Computed longitudinal speed of sound, shear modulus, volume per atom and transverse speed of sound of selected crystals that contain sulfur

The following table summarises longitudinal speed of sound, shear modulus, volume per atom and transverse speed of sound for 7 crystals that contain sulfur. The values were computed in SIESTA 5.4.2 at the revPBE level.

```
crystal          longitudinal speed of sound (km/s)  shear modulus (GPa)  volume per atom (Å³)  transverse speed of sound (km/s)
CaCdSeS (Pmm2)                                 3.76                  8.2                31.712                              1.54
Pb2SeS (P3m1)                                  2.73                 18.8                30.380                              1.62
CdHgSeS (Pmm2)                                 3.24                 13.6                29.387                              1.51
MgCdSeS (Pmm2)                                 4.24                 16.6                27.452                              2.10
HgS (rock salt)                                3.48                 22.8                21.450                              1.59
NbSF2 (P4/mmm)                                 6.88                 44.2                20.095                              3.62
Co2NiS4 (C2/m)                                 5.55                 44.4                14.668                              3.00
```

- The largest volume per atom in the table is found for CaCdSeS (31.712 Å³), the smallest for Co2NiS4 (14.668 Å³).
- On the whole, the shear modulus is lower where the volume per atom is larger, although the tendency is not strict.
- One departure from this is found for Pb2SeS compared with CdHgSeS. The volume per atom is larger for Pb2SeS (30.380 Å³ against 29.387 Å³), but the shear modulus is higher (18.8 GPa against 13.6 GPa).
- The 4 crystals that contain selenium have a mean volume per atom of 29.733 Å³, the others one of 18.738 Å³.